# Computed volume per atom and formation energy for crystals that contain nickel

The table below has 13 crystals that contain nickel in it. The columns are volume per atom and formation energy. None of it is measured. It all comes from MACE-MPA-0 runs in MACE.

<table>
<tr><th>crystal</th><th>volume per atom (Å³)</th><th>formation energy (eV/atom)</th></tr>
<tr><td>Ni2PtRuGe4 (Pm)</td><td>15.0</td><td>-0.3394</td></tr>
<tr><td>Al2Ni (C2/c)</td><td>13.3</td><td>-0.3659</td></tr>
<tr><td>BaCoNiAs2 (I-4m2)</td><td>20.2</td><td>-0.6196</td></tr>
<tr><td>Co2NiSi6 (C2/c)</td><td>13.1</td><td>-0.4693</td></tr>
<tr><td>FeNi (CsCl type)</td><td>11.7</td><td>0.0616</td></tr>
<tr><td>CoNiGe2 (Pmn2_1)</td><td>13.4</td><td>-0.2821</td></tr>
<tr><td>ErInNi4 (F-43m)</td><td>14.5</td><td>-0.4071</td></tr>
<tr><td>NiCu2Ir (P3m1)</td><td>12.6</td><td>0.0832</td></tr>
<tr><td>Ni5Pt (P-3m1)</td><td>12.0</td><td>0.0357</td></tr>
<tr><td>LuNi5 (P6/mmm)</td><td>13.3</td><td>-0.3464</td></tr>
<tr><td>CoNiSi2As2 (R3m)</td><td>14.8</td><td>-0.1494</td></tr>
<tr><td>La2NiP2Se (P-6m2)</td><td>31.0</td><td>-0.8214</td></tr>
<tr><td>Fe4Ni3Pt (Cmmm)</td><td>12.1</td><td>-0.0943</td></tr>
</table>

Now compare the volume per atom with the formation energy. A larger volume per atom mostly comes with a lower formation energy. The trend isn't perfect. Compare CoNiSi2As2 with Co2NiSi6. Volume per atom: 14.8 Å³ and 13.1 Å³. Formation energy: -0.1494 eV/atom and -0.4693 eV/atom. So CoNiSi2As2 has the larger volume per atom, but its formation energy is higher.